## Crystals of space group P-1 that contain silicon: band gaps

This entry collects the band gaps of 15 crystals of space group P-1 that contain silicon. The values are results of PBEsol calculations performed with VASP 6.6.1. The values of mean atomic mass are taken from the formula of each crystal and were not calculated.

| crystal | band gap (eV) | mean atomic mass (u) |
|---|---|---|
| Li4SiO4 | 4.83 | 13.32 |
| K2Si4O9 | 4.55 | 22.30 |
| HfSi2GeO8 | 2.72 | 36.27 |
| Zr2SiSnO8 | 2.71 | 38.10 |
| Si2GeSnO8 | 2.46 | 31.29 |
| ZrSiGeSnO8 | 2.35 | 36.55 |
| TiSiSn2O8 | 1.83 | 36.78 |
| SiGe2SnO8 | 1.78 | 35.00 |
| TiSi2GeO8 | 1.70 | 25.39 |
| Tl2SiSe3 | 1.39 | 112.29 |
| In8SiGeO16 | 1.07 | 49.05 |
| Si4GeSn | 0.37 | 50.61 |
| Al2Fe3Si3 | 0.22 | 38.22 |
| ZrTiSi4 | 0.00 | 41.91 |
| TaNbW2Si8 | 0.00 | 72.18 |

The band gap of Zr2SiSnO8 is 2.71 eV, that of Al2Fe3Si3 is 0.22 eV, even though the two crystals hardly differ in mean atomic mass (38.10 u and 38.22 u). As a rule, the mean atomic mass and the band gap move in opposite directions in this table, although individual crystals may depart from this. The tendency does not hold for Zr2SiSnO8 and TiSi2GeO8. With a mean atomic mass of 38.10 u, Zr2SiSnO8 lies above TiSi2GeO8 at 25.39 u, yet the band gap of Zr2SiSnO8 is larger, with 2.71 eV against 1.70 eV. A mean band gap of 2.60 eV is found for the 10 crystals that contain oxygen, and one of 0.40 eV for all other crystals in the table.